The table lists 6 aluminium vacancies in crystals that contain copper with their density of states near the Fermi level and outward shift of the neighbours, all calculated with PBEsol in GPAW.

| crystal | crystal structure | defect | DOS within 0.4 eV of the Fermi level (states/eV per atom) | mean outward shift of neighbours (Å) |
|---|---|---|---|---|
| Al8Cu3Ru | C222 | Al vacancy (next to 11 Al and 4 Cu), cell of 35 atoms | 0.39 | -0.014 |
| Al4CuPt | I422 | Al vacancy, cell of 23 atoms | 0.38 | -0.021 |
| AlCu2Sn | P-6m2 | Al vacancy, cell of 31 atoms | 0.38 | 0.062 |
| Al2Cu | I4/mcm | Al vacancy, cell of 23 atoms | 0.37 | -0.026 |
| Al3Cu | P-3m1 | Al vacancy (next to 12 Al), cell of 35 atoms | 0.37 | -0.037 |
| Al5Cu | P-3m1 | Al vacancy (site 2 of 3), cell of 23 atoms | 0.37 | -0.029 |

As a tendency, the crystals with the higher densities of states near the Fermi level are also those with the larger outward shifts of the neighbours, with some exceptions. This does not hold for the Al vacancy in Al8Cu3Ru against the Al vacancy in AlCu2Sn. With 0.39 states/eV per atom its density of states near the Fermi level is higher than the 0.38 states/eV per atom of the Al vacancy in AlCu2Sn, but its outward shift of the neighbours is smaller: -0.014 Å compared with 0.062 Å. The largest outward shift of the neighbours in the set belongs to the Al vacancy in AlCu2Sn at 0.062 Å, the smallest to the Al vacancy in Al3Cu at -0.037 Å.